### Calculated Poisson's ratio, band gap and transverse speed of sound of crystals of four elements

We report the Poisson's ratio, band gap and transverse speed of sound of 19 crystals of four elements, calculated at the PBEsol level with VASP. The column for mean atomic mass is taken from the formula and is not a result of the calculations.

```json
[
  {"crystal": "Cs2Cd2I5Br (I4/mmm)", "Poisson's ratio": 0.3061, "band gap (eV)": 0.0, "mean atomic mass (u)": 120.50, "transverse speed of sound (km/s)": 1.446},
  {"crystal": "MgZnCd3Te5 (R3m)", "Poisson's ratio": 0.3427, "band gap (eV)": 0.8, "mean atomic mass (u)": 106.49, "transverse speed of sound (km/s)": 1.644},
  {"crystal": "GaInCu2Te4 (I-4)", "Poisson's ratio": 0.3083, "band gap (eV)": 0.2, "mean atomic mass (u)": 102.75, "transverse speed of sound (km/s)": 1.965},
  {"crystal": "MgCd3Te2Se2 (P3m1)", "Poisson's ratio": 0.3652, "band gap (eV)": 0.5, "mean atomic mass (u)": 96.83, "transverse speed of sound (km/s)": 1.592},
  {"crystal": "ZnCdHg2S4 (Amm2)", "Poisson's ratio": 0.3629, "band gap (eV)": 0.3, "mean atomic mass (u)": 88.40, "transverse speed of sound (km/s)": 1.764},
  {"crystal": "Hf4NbC3N2 (Imm2)", "Poisson's ratio": 0.2103, "band gap (eV)": 0.0, "mean atomic mass (u)": 87.09, "transverse speed of sound (km/s)": 4.002},
  {"crystal": "ZnCu2GeSe4 (I-42m)", "Poisson's ratio": 0.3201, "band gap (eV)": 0.0, "mean atomic mass (u)": 72.62, "transverse speed of sound (km/s)": 2.251},
  {"crystal": "Ca3Ag3AsP2 (P-6)", "Poisson's ratio": 0.2478, "band gap (eV)": 0.0, "mean atomic mass (u)": 64.52, "transverse speed of sound (km/s)": 2.887},
  {"crystal": "GaCuSeS (Pmm2)", "Poisson's ratio": 0.3158, "band gap (eV)": 0.2, "mean atomic mass (u)": 61.08, "transverse speed of sound (km/s)": 2.536},
  {"crystal": "Ba2CaWO6 (Fm-3m)", "Poisson's ratio": 0.2714, "band gap (eV)": 2.8, "mean atomic mass (u)": 59.46, "transverse speed of sound (km/s)": 3.158},
  {"crystal": "AlGa2AsP2 (Imm2)", "Poisson's ratio": 0.2531, "band gap (eV)": 1.4, "mean atomic mass (u)": 50.55, "transverse speed of sound (km/s)": 3.448},
  {"crystal": "AlGa4AsP4 (Imm2)", "Poisson's ratio": 0.2484, "band gap (eV)": 1.4, "mean atomic mass (u)": 50.47, "transverse speed of sound (km/s)": 3.496},
  {"crystal": "K4Mg4SbAs3 (I4mm)", "Poisson's ratio": 0.2312, "band gap (eV)": 1.2, "mean atomic mass (u)": 50.01, "transverse speed of sound (km/s)": 2.433},
  {"crystal": "AlBSbN (R3m)", "Poisson's ratio": 0.2865, "band gap (eV)": 0.0, "mean atomic mass (u)": 43.39, "transverse speed of sound (km/s)": 3.391},
  {"crystal": "MgZn4CdO6 (P2/m)", "Poisson's ratio": 0.3368, "band gap (eV)": 0.6, "mean atomic mass (u)": 41.19, "transverse speed of sound (km/s)": 3.086},
  {"crystal": "SrMnTeO6 (P312)", "Poisson's ratio": 0.2984, "band gap (eV)": 1.1, "mean atomic mass (u)": 40.68, "transverse speed of sound (km/s)": 3.160},
  {"crystal": "Y3Sc2AlN6 (P2/m)", "Poisson's ratio": 0.2335, "band gap (eV)": 0.1, "mean atomic mass (u)": 38.97, "transverse speed of sound (km/s)": 4.786},
  {"crystal": "ScAl2InO6 (P-3m1)", "Poisson's ratio": 0.2922, "band gap (eV)": 2.9, "mean atomic mass (u)": 30.97, "transverse speed of sound (km/s)": 4.483},
  {"crystal": "Na2AlCoO4 (C2/m)", "Poisson's ratio": 0.2256, "band gap (eV)": 1.1, "mean atomic mass (u)": 24.49, "transverse speed of sound (km/s)": 4.755}
]
```

Values of the Poisson's ratio range from 0.2103 for Hf4NbC3N2 to 0.3652 for MgCd3Te2Se2. In broad terms, the transverse speed of sound tends to be lower where the Poisson's ratio is higher. One exception is ScAl2InO6 relative to K4Mg4SbAs3. The Poisson's ratio is 0.2922 for ScAl2InO6 and 0.2312 for K4Mg4SbAs3, but the transverse speed of sound of ScAl2InO6, 4.483 km/s, is higher than the 2.433 km/s of K4Mg4SbAs3.